Collected below are the densities of 15 crystals of three elements, obtained from PET-MAD-S 1.6 calculations carried out with UPET 0.3.1. As for the mean atomic mass, it follows from the formula alone and is not a product of the calculations.

```
crystal    structure  mean atomic mass (u)  density (g/cm³)
YIn2N3         P-3m1                  60.1              7.6
ZrNbN2         P-6m2                  53.0              7.8
LiHfGe        I4/mmm                  86.0              8.3
Cd5Te3Se2        R3m                 110.3              5.6
CaCuP       P6_3/mmc                  44.9              4.1
Ga2SbN          P3m1                  68.8              6.2
CaHCl       P6_3/mmc                  25.5              2.5
Si3Ge2C3        Cmm2                  33.2              4.1
CaCo2Ge2      I4/mmm                  60.6              6.3
InHCl2        P4/mmm                  46.7              3.2
SrNiO3      P6_3/mmc                  38.9              5.4
Zn2SeS          R-3m                  60.4              5.8
CaTiO3          Amm2                  27.2              3.9
CuAgCl2         R-3m                  60.6              5.4
Mg6SeS5         P3m1                  32.1              2.3
```

- Crystals with a higher density tend to have a higher mean atomic mass as well.
- The tendency is not without exceptions. Thus ZrNbN2 has a higher density than Cd5Te3Se2 (7.8 g/cm³ against 5.6 g/cm³), yet its mean atomic mass is lower: 53.0 u compared with 110.3 u.
- Cd5Te3Se2 is the less dense of the two, even though its atoms are heavier than those of ZrNbN2. The cause lies in the space they occupy: the volume per atom is 32.60 Å³ for Cd5Te3Se2, against 11.31 Å³ for ZrNbN2. Since density is mean atomic mass over volume per atom, the extra room more than offsets the extra mass.
- In the case of YIn2N3 and CuAgCl2, the trend fails as well. With 7.6 g/cm³, the density of YIn2N3 is higher than that of CuAgCl2 (5.4 g/cm³), whereas the mean atomic mass of YIn2N3, at 60.1 u, is lower than the 60.6 u of CuAgCl2.
- Why CuAgCl2 is less dense than YIn2N3 despite its heavier atoms follows from the volumes per atom, 18.61 Å³ and 13.17 Å³. Density equals mean atomic mass over volume per atom, and the greater volume in CuAgCl2 outweighs the greater mass.
- The density ranges from 2.3 g/cm³ for Mg6SeS5 to 8.3 g/cm³ for LiHfGe.